# Crystals that contain cadmium compared by formation energy, Young's modulus and Debye temperature

Each row gives the calculated formation energy, Young's modulus and Debye temperature of one of 10 crystals that contain cadmium (LDA, SIESTA).

| crystal | structure | formation energy (eV/atom) | Young's modulus (GPa) | elastic Debye temperature (K) |
|---|---|---|---|---|
| CdCoO2 | P-4m2 | -0.94 | 34.20 | 194 |
| CdAg2GeTe4 | I-42m | -0.01 | 35.65 | 155 |
| Mg3CdTe3Se | Pmm2 | -0.77 | 36.32 | 188 |
| ZnCd2Hg2Se5 | Imm2 | -0.40 | 38.68 | 161 |
| CdSe | zinc blende | -0.54 | 43.80 | 184 |
| ZnCd3S4 | P-43m | -0.80 | 57.73 | 247 |
| ZnAlCdAgS4 | I-4 | -0.82 | 62.49 | 278 |
| CdGeSe | P3m1 | -0.08 | 68.37 | 235 |
| Cd2HgF6 | P-3m1 | -2.28 | 92.03 | 297 |
| ZnCdRh4O8 | F-43m | -1.31 | 131.55 | 375 |

- Broadly, Debye temperature and formation energy run opposite, so a higher Debye temperature usually means a lower formation energy.
- The trend fails for ZnCd3S4 against CdCoO2. With the higher Debye temperature (247 K against 194 K), ZnCd3S4 has the higher formation energy (-0.80 eV/atom against -0.94 eV/atom).
- The formation energy ranges from -2.28 eV/atom for Cd2HgF6 to -0.01 eV/atom for CdAg2GeTe4.